## C-axis thermal expansion coefficient at 300 K and shear modulus of crystals of space group R-3m

For 12 crystals of space group R-3m the calculated c-axis thermal expansion coefficient at 300 K and shear modulus are given below. The calculations used PET-OMAD-S and were run in UPET.

```
crystal    c-axis thermal expansion coefficient at 300 K (×10⁻⁶/K)  shear modulus (GPa)
TiTaC2                                                         7.0                  163
ScAlIn2N4                                                      9.7                  108
LiCoO2                                                        18.9                   89
Sc2GaInN4                                                      8.7                   88
Cu                                                            16.9                   53
NaScSe2                                                       20.9                   28
LiYSe2                                                        36.7                   27
GaSb                                                         -12.3                   23
LiSbTe2                                                       23.5                   22
CsBiSe2                                                       99.4                   16
BaHgO2                                                         1.0                   13
NaHF2                                                          1.5                   11
```

The shear modulus is highest for TiTaC2, with 163 GPa, and lowest for NaHF2, with 11 GPa. Knowing the c-axis thermal expansion coefficient at 300 K of a crystal here says little about its shear modulus.